The table lists the substitution energy, change in volume per atom, maximum gap near the Fermi level and distance to the site's neighbours of 10 point defects in crystals that contain silicon, calculated with PBEsol in VASP.

```
crystal     crystal structure                      defect  substitution energy (eV)  change in volume (%)  max. gap near the Fermi level (eV)  mean distance to neighbours (Å)
SiC                    P6_3mc  Bi-doped, cell of 32 atoms                     6.506                  4.13                               1.885                           2.1509
Zr2HfSiO8                 I-4  Ga-doped, cell of 48 atoms                     4.831                  0.84                               4.137                           1.8530
SiO2                   P3_121  Ga-doped, cell of 27 atoms                     5.762                  3.18                               5.188                           1.8124
SiCO4                  C222_1  Ga-doped, cell of 24 atoms                     0.237                 12.17                               5.815                           1.8053
Si                    diamond   P-doped, cell of 54 atoms                     0.122                 -0.50                               0.401                           2.3499
TiSiC2                   P3m1   P-doped, cell of 48 atoms                     0.970                  2.34                               0.911                           2.2741
SiSn5C6                  P31m   P-doped, cell of 36 atoms                     0.943                  3.32                               1.214                           2.4390
ZnBeSi2As4                I-4  Ga-doped, cell of 32 atoms                     0.690                  0.01                               0.975                           2.4464
Si9Ge                     I-4  As-doped, cell of 40 atoms                     0.383                 -0.25                               0.454                           2.4299
Si3Ge3N8                   C2   O-doped, cell of 28 atoms                    -0.589                  1.70                               1.217                           1.9253
```

Crystals with a larger distance to the site's neighbours generally have a smaller maximum gap near the Fermi level. One departure from the trend concerns Ga-doped ZnBeSi2As4 and P-doped Si. The distance to the site's neighbours is 2.4464 Å for Ga-doped ZnBeSi2As4 and 2.3499 Å for P-doped Si, while the maximum gap near the Fermi level is 0.975 eV and 0.401 eV respectively, so the maximum gap near the Fermi level of Ga-doped ZnBeSi2As4 is larger. The defects are neutral, and their energies refer to atoms exchanged with the pure elements.